### Computed lattice parameter a and density, crystals with the antifluorite structure

For 11 crystals with the antifluorite structure I calculated the lattice parameter a and density with PBE, using VASP. The results are in the table.

| crystal | a (Å) | density (g/cm³) |
|---|---|---|
| Ru2C | 5.20 | 10.1 |
| Pd2C | 5.35 | 9.7 |
| B2Te | 5.80 | 5.1 |
| Zr2B | 5.93 | 6.2 |
| Al2Pt | 5.94 | 7.9 |
| Zr2Si | 6.38 | 5.4 |
| Mg2V | 6.55 | 2.4 |
| Tl2Pb | 7.59 | 9.4 |
| Rb2Hg | 8.95 | 3.4 |
| Cs2Sn | 9.30 | 3.2 |
| Cs2Mg | 9.81 | 2.0 |

Of all entries, Ru2C comes out with the highest density (10.1 g/cm³). The lowest density is that of Cs2Mg, at 2.0 g/cm³. As a rule in this table, a larger lattice parameter a goes together with a lower density. I note Tl2Pb against B2Te as an exception: the lattice parameter a is 7.59 Å vs. 5.80 Å, so the lattice parameter a of Tl2Pb is larger, while its density, 9.4 g/cm³, is higher than the 5.1 g/cm³ I get for B2Te.